## The band gaps of crystals of space group R-3m

For 12 crystals of space group R-3m we compute the band gaps with mBJ, using VASP 6.6.1, and collect the results in the table below. Before these calculations, we relax the crystal structures with r2SCAN. The mean atomic mass does not come from the calculations. It follows directly from the formula.

```
crystal   mean atomic mass (u)  band gap (eV)
KN3                         20            5.9
NaN3                        16            5.4
ZrHfO4                      56            4.7
LiN3                        12            4.6
Mg4Zn3O7                    29            4.3
HfSi5N8                     31            3.1
ScInN2                      47            2.7
InAuS2                      94            1.9
Na4HgAs2                    63            1.7
Y2ScGaN4                    44            1.5
NaAg7O4                     70            1.1
TaCuN2                      68            0.9
```

For the band gap, KN3 marks the upper end of the table at 5.9 eV, and TaCuN2 marks the lower end at 0.9 eV. As a rule, though not without exception, the crystals with the higher mean atomic mass show the smaller band gap. Compare ZrHfO4 with HfSi5N8. The mean atomic mass of ZrHfO4 is higher (56 u against 31 u), while its band gap is larger (4.7 eV against 3.1 eV). The series LiN3 4.6 eV, NaN3 5.4 eV, KN3 5.9 eV changes only one element, moving down its group, and the band gap grows at each step.